Effective hole mass and effective electron mass of single layers

Below, the table shows the effective hole mass and effective electron mass of 10 single layers, as we calculate them with GLLB-SC in GPAW. The calculations use crystal structures that we relax beforehand with r2SCAN.

```
crystal     hole mass (mₑ)  electron mass (mₑ)
PtTeSe                 0.7                 0.9
InF                    0.7                 0.5
WMoSe3S                0.5                 0.4
AlSe                   0.8                 0.4
Mg2IBr3                0.6                 0.4
Ga8TeSe3S4             0.3                 0.3
W2Se3S                 0.4                 0.3
ScBiSb2S6              1.0                 0.3
ScGeBiSe4              0.5                 0.3
InSe                   4.0                 0.2
```

Of all the crystals here, InSe shows the largest effective hole mass, at 4.0 mₑ, while Ga8TeSe3S4 shows the smallest effective hole mass, at 0.3 mₑ. In this table, the effective electron mass and the effective hole mass show no clear relation.